## Calculated band gap and Debye temperature of crystals of space group P-4m2

This table holds calculated band gap and Debye temperature for 16 crystals of space group P-4m2. The method is PBEsol, the program VASP.

| crystal | band gap (eV) | elastic Debye temperature (K) |
|---|---|---|
| Si7Ge8Sn | 0.2 | 415 |
| La2O3 | 2.2 | 324 |
| Zn2TeS | 0.9 | 271 |
| Na2MgZnAs2 | 0.5 | 299 |
| MgCdS2 | 2.0 | 262 |
| Cu2IBr | 0.7 | 185 |
| HfMoN2F2 | 0.0 | 462 |
| Li2Mg2BiAs | 0.5 | 303 |
| MgCd3Te4 | 1.0 | 164 |
| Hg2TeS | 0.0 | 133 |
| Si3Pb | 0.0 | 313 |
| Cd3HgTe4 | 0.2 | 153 |
| ZrTiNi2Ge2 | 0.6 | 463 |
| InB3P4 | 0.0 | 622 |
| ZnPbP2 | 0.0 | 273 |
| Y2O3 | 1.6 | 420 |

Here the band gap says little about the Debye temperature. The 4 crystals that contain tellurium have a mean Debye temperature of 180 K, the others one of 362 K.

As a rule, PBEsol underestimates band gaps relative to measurement. The calculations do not settle whether these crystals can be made, and some of them have never existed outside paper.